Results for crystals that contain antimony: Poisson's ratio, bulk modulus and Young's modulus

Below, the Poisson's ratio, bulk modulus and Young's modulus are listed for 10 crystals that contain antimony. These values were obtained from calculations with PBE in the unnamed code.

```
crystal            structure  Poisson's ratio  bulk modulus (GPa)  Young's modulus (GPa)
Al2SbAs                  R3m            0.253                  56                  83.16
GaInSbAs          I2_12_12_1            0.260                  46                  66.55
YNiSb           half-Heusler            0.245                  91                 138.84
AlSbO3      cubic perovskite            0.251                 188                 280.99
GaAlSb2                 C2/m            0.266                  51                  71.73
Ga2SbP                 P-4m2            0.236                  56                  88.39
Al4SbAsP2               Amm2            0.257                  68                  98.89
MnPd2Sb                Pm-3m            0.407                 120                  66.53
GaIn2SbAs2             P-3m1            0.351                  57                  50.71
OsSbP                 Pmn2_1            0.221                 159                 266.39
```

The Poisson's ratio ranges from 0.221 for OsSbP to 0.407 for MnPd2Sb. A tendency can be seen for the Young's modulus to be lower where the Poisson's ratio is higher. Against this tendency, AlSbO3 has a higher Poisson's ratio than Ga2SbP (0.251 against 0.236) and still a higher Young's modulus (280.99 GPa against 88.39 GPa). For the 3 crystals that contain phosphorus, the mean Poisson's ratio is 0.238. For the remaining ones, it is 0.290.